rev-vdW-DF2 calculations in VASP give the maximum shift of a host atom, defect formation energy and density of states near the Fermi level of the 17 point defects in crystals that contain selenium listed here.

| crystal | crystal structure | defect | max. shift of a host atom (Å) | defect formation energy (eV) | DOS within 0.4 eV of the Fermi level (states/eV per atom) |
|---|---|---|---|---|---|
| PtSnSe4 | P2/m | Se vacancy (next to 1 Pt and 2 Sn), cell of 23 atoms | 0.81 | 1.55 | 0.168 |
| Nb2WMoSe8 | Pmm2 | He interstitial, cell of 25 atoms | 0.13 | 0.69 | 0.506 |
| TaMoTeSe3 | P3m1 | Mo-on-Se antisite (site 2 of 3), cell of 24 atoms | 0.21 | 3.51 | 0.304 |
| VMoSe2S2 | P3m1 | Mo vacancy, cell of 23 atoms | 0.10 | 5.57 | 0.608 |
| PtSeS | P3m1 | Pt-on-Se antisite (site 2 of 3), cell of 36 atoms | 0.18 | 0.91 | 0.195 |
| Nb2W2Te3Se5 | P3m1 | Se vacancy (site 5 of 5), cell of 35 atoms | 0.14 | 2.85 | 0.428 |
| PtMoTeSe3 | P3m1 | Mo vacancy, cell of 23 atoms | 0.15 | 3.23 | 0.721 |
| VMoTe3Se | P3m1 | V vacancy, cell of 23 atoms | 0.03 | 1.86 | 0.390 |
| Pt3Se4S2 | C2/m | Pt-on-S antisite, cell of 27 atoms | 0.51 | 0.92 | 0.238 |
| TiMoSe2S2 | P3m1 | Se vacancy (next to 3 Mo), cell of 23 atoms | 0.05 | 3.14 | 0.441 |
| VCrTe2Se2 | P-6m2 | Te-on-Cr antisite, cell of 24 atoms | 0.22 | 3.50 | 0.726 |
| Mo2Te3Se | P2_1/m | Te vacancy (site 3 of 3), cell of 23 atoms | 0.12 | 2.11 | 0.403 |
| ZrWSeS3 | P3m1 | W vacancy, cell of 23 atoms | 0.21 | 5.46 | 0.543 |
| HfTeSe | P3m1 | Se vacancy, cell of 26 atoms | 0.33 | 3.80 | 0.414 |
| ZrHfTeSe3 | P3m1 | Hf-on-Zr antisite, cell of 24 atoms | 0.02 | 0.08 | 0.204 |
| NbWMo2Se8 | P-6m2 | W-on-Mo antisite, cell of 36 atoms | 0.00 | 0.38 | 0.253 |
| NbMoSe4 | P-6m2 | Se vacancy (next to 3 Mo), cell of 23 atoms | 0.04 | 3.29 | 0.520 |

Crystals with a higher density of states near the Fermi level mostly have a higher defect formation energy as well. Exceptions exist. For the He interstitial in Nb2WMoSe8, the density of states near the Fermi level is 0.506 states/eV per atom and the defect formation energy 0.69 eV, for the Mo-on-Se antisite in TaMoTeSe3 they are 0.304 states/eV per atom and 3.51 eV, so the density of states near the Fermi level of the He interstitial in Nb2WMoSe8 is higher while its defect formation energy is lower. The defects are neutral, and their energies refer to atoms exchanged with the pure elements.